We calculated ionisation energy, band gap and electron affinity for 8 sheets that contain tellurium. The method was PBE+D3, and the program was CP2K 2026.2. All structures come from an earlier relaxation with PBE+D3(BJ).

```
crystal               form  ionisation energy (eV)  band gap (eV)  electron affinity (eV)
GaTe              4 layers                    4.58           0.34                   4.241
In2Sb2Te3Se3      2 layers                    5.36           0.37                   4.999
BiSb3Te6          2 layers                    4.74           0.44                   4.305
Bi2Sb4Te3Se6      2 layers                    5.20           0.50                   4.694
Bi4Te5Se      single layer                    5.24           0.93                   4.314
Ga2TeSe           2 layers                    4.90           1.00                   3.895
Bi2Te3        single layer                    5.25           1.06                   4.190
InTe          single layer                    5.47           1.64                   3.826
```

In2Sb2Te3Se3 has the largest electron affinity in the table, at 4.999 eV. InTe has the smallest, at 3.826 eV. On the whole, the band gap drops as the electron affinity rises.

The tendency does not hold for Bi2Sb4Te3Se6 and GaTe. Bi2Sb4Te3Se6 has a larger electron affinity (4.694 eV vs. 4.241 eV). Its band gap is nonetheless larger (0.50 eV vs. 0.34 eV). Averaged over the 3 crystals that contain antimony, the electron affinity is 4.666 eV. The remaining crystals give 4.093 eV.